Band gaps for a set of crystals of space group C2/m

Below are 14 crystals of space group C2/m. Their band gaps come from HSEsol calculations run in VASP. All structures used here come from an earlier relaxation with r2SCAN. The mean atomic mass needs no calculation of the crystal. It is fixed by the chemical formula.

```json
[
  {"crystal": "Sn3Te2Se", "band gap (eV)": 0.0, "mean atomic mass (u)": 115.05},
  {"crystal": "MnH4Br2O2", "band gap (eV)": 4.3, "mean atomic mass (u)": 27.86},
  {"crystal": "ZrPtSn2Te8", "band gap (eV)": 0.0, "mean atomic mass (u)": 128.71},
  {"crystal": "Ca6Si2SO", "band gap (eV)": 1.1, "mean atomic mass (u)": 34.47},
  {"crystal": "Ti4Pb2Cl2O9", "band gap (eV)": 3.2, "mean atomic mass (u)": 48.28},
  {"crystal": "NaN3", "band gap (eV)": 5.3, "mean atomic mass (u)": 16.25},
  {"crystal": "HfCdO3", "band gap (eV)": 4.0, "mean atomic mass (u)": 67.78},
  {"crystal": "Ge3Te2Se", "band gap (eV)": 0.5, "mean atomic mass (u)": 92.01},
  {"crystal": "MgV2O6", "band gap (eV)": 4.1, "mean atomic mass (u)": 24.69},
  {"crystal": "Sc5GaN6", "band gap (eV)": 1.4, "mean atomic mass (u)": 31.55},
  {"crystal": "Si7Ge", "band gap (eV)": 0.0, "mean atomic mass (u)": 33.65},
  {"crystal": "ZrHfN2", "band gap (eV)": 0.0, "mean atomic mass (u)": 74.43},
  {"crystal": "ZrPtSn2S8", "band gap (eV)": 1.5, "mean atomic mass (u)": 65.02},
  {"crystal": "Pb3Te2Se", "band gap (eV)": 1.0, "mean atomic mass (u)": 159.30}
]
```

Replacing one element by the next heavier one of its group changes the band gap in both directions: Ge3Te2Se 0.5 eV, Sn3Te2Se 0.0 eV, Pb3Te2Se 1.0 eV. Crystals with a higher mean atomic mass mostly have a smaller band gap, though not in every case. This does not hold for HfCdO3 against Si7Ge. With 67.78 u its mean atomic mass is higher than the 33.65 u of Si7Ge, but its band gap is larger: 4.0 eV compared with 0.0 eV. Averaged over the 5 crystals that contain oxygen, the band gap is 3.3 eV. Over the rest it is 1.1 eV.